## Niobium-doped crystals: change in volume per atom and density of states near the Fermi level

For 7 niobium-doped crystals, the change in volume per atom and density of states near the Fermi level given here were calculated with LDA, using VASP 6.6.1.

| crystal | crystal structure | defect | change in volume (%) | DOS within 0.4 eV of the Fermi level (states/eV per atom) |
|---|---|---|---|---|
| Fe2SiO4 | spinel | Nb-doped, cell of 28 atoms | 3.4 | 0.36 |
| VO2 | P4_2/mnm | Nb-doped, cell of 24 atoms | 2.7 | 0.62 |
| TiTa3C3 | R3m | Nb-doped, cell of 28 atoms | 0.0 | 0.43 |
| TaMoC2 | P-6m2 | Nb-doped, cell of 36 atoms | 0.0 | 0.48 |
| TaVC2 | R-3m | Nb-doped, cell of 28 atoms | 0.0 | 0.42 |
| Zr | hcp | Nb-doped, cell of 36 atoms | -0.6 | 1.12 |
| ZrCo2 | cubic Laves | Nb-doped, cell of 24 atoms | -0.8 | 1.22 |

The change in volume per atom is largest for Nb-doped Fe2SiO4 and smallest for Nb-doped ZrCo2, with values of 3.4 % and -0.8 %. In general, the change in volume per atom tends to be smaller where the density of states near the Fermi level is higher, though not in every case. Nb-doped VO2 goes against this trend. Its density of states near the Fermi level is higher than that of Nb-doped TiTa3C3, 0.62 states/eV per atom against 0.43 states/eV per atom. Yet its change in volume per atom is larger, 2.7 % against 0.0 %.